## Densities of states near the Fermi level in a set of crystals of three elements

For this part of the report we calculated the densities of states near the Fermi level of 11 crystals of three elements using PBEsol in FLEUR, and the results are collected in the table. The structures we used were relaxed beforehand with a different method, PBE. We did not need any calculation for the mean atomic mass, because it comes straight from the formula.

```
crystal            mean atomic mass (u)  DOS within 0.2 eV of the Fermi level (states/eV per atom)
VMo3P4 (Pmm2)                     57.84                                                        0.6
InCoNi (P6_3/mmc)                 77.48                                                        1.3
Al3NiCu (P-3m1)                   40.64                                                        0.2
NiAg2Sn (Pm)                      98.29                                                        0.4
Ti3P2S3 (P-62m)                   37.72                                                        0.3
TaMo3C4 (Cmmm)                    64.61                                                        0.5
Ti4WC5 (R-3m)                     43.54                                                        0.2
Ni6Si2B (P-62m)                   46.57                                                        0.5
Cu3TeC (Pmmm)                     66.05                                                        0.7
FeNi6Pt (P4/mmm)                  75.39                                                        1.3
Co2NiSi6 (Immm)                   38.34                                                        0.2
```

Most of the time, the crystals whose mean atomic mass is higher are also the ones whose density of states near the Fermi level is higher. NiAg2Sn and VMo3P4 depart from this pattern. The mean atomic mass is higher for NiAg2Sn (98.29 u) than for VMo3P4 (57.84 u), yet the density of states near the Fermi level of NiAg2Sn, at 0.4 states/eV per atom, is lower than the 0.6 states/eV per atom found for VMo3P4. The same thing happens with Al3NiCu and Ti3P2S3. Even though Al3NiCu has the higher mean atomic mass, at 40.64 u versus 37.72 u, its density of states near the Fermi level is lower: 0.2 states/eV per atom for Al3NiCu and 0.3 states/eV per atom for Ti3P2S3.